**Calculated volume per atom, formation energy, minimum direct gap and density of crystals of space group Cm**

The 16 crystals of space group Cm below are listed with their volume per atom, formation energy, minimum direct gap and density, computed by PBEsol in Quantum ESPRESSO.

\begin{tabular}{lrrrr}
\hline
crystal & volume per atom (Å³) & formation energy (eV/atom) & minimum direct gap (eV) & density (g/cm³) \\
\hline
Zn2CdHgTe4 & 31.1 & -0.2963 & 0.35 & 6.4 \\
Zn3HgSe2S2 & 22.1 & -0.5754 & 0.42 & 5.8 \\
Si7Sn & 21.5 & 0.0850 & 0.44 & 3.0 \\
Cd4HgS5 & 24.9 & -0.5369 & 0.61 & 5.4 \\
Al5GaSb2P4 & 22.9 & -0.3502 & 0.61 & 3.5 \\
Pb4TeS3 & 33.4 & -0.3652 & 0.98 & 6.5 \\
Ga3InP4 & 21.3 & -0.3400 & 1.13 & 4.4 \\
Ga3AsP2 & 20.9 & -0.3701 & 1.23 & 4.6 \\
Zn5PbSe3S3 & 22.7 & -0.6114 & 1.50 & 5.3 \\
Ga7AsP6 & 20.5 & -0.3901 & 1.54 & 4.3 \\
KYHg2Cl8 & 33.3 & -1.3655 & 2.12 & 3.4 \\
ScAl2InN4 & 12.6 & -1.1027 & 2.39 & 4.5 \\
MgTaVO6 & 11.6 & -2.6691 & 2.45 & 5.6 \\
Sc3Al2BN6 & 11.9 & -1.3527 & 2.46 & 3.3 \\
Al5InN6 & 11.2 & -1.2204 & 2.59 & 4.1 \\
KLaC2O6 & 13.3 & -2.2102 & 4.26 & 3.7 \\
\hline
\end{tabular}

The formation energy is highest for Si7Sn and lowest for MgTaVO6, at 0.0850 eV/atom and -2.6691 eV/atom respectively. Crystals with a higher formation energy tend to have a smaller minimum direct gap. An exception is Ga3InP4: its formation energy is higher than that of Zn3HgSe2S2 (-0.3400 eV/atom against -0.5754 eV/atom), yet its minimum direct gap is larger (1.13 eV against 0.42 eV). Within the table, the 4 crystals that contain phosphorus show a mean formation energy of -0.3626 eV/atom, compared with -1.0184 eV/atom for those that do not.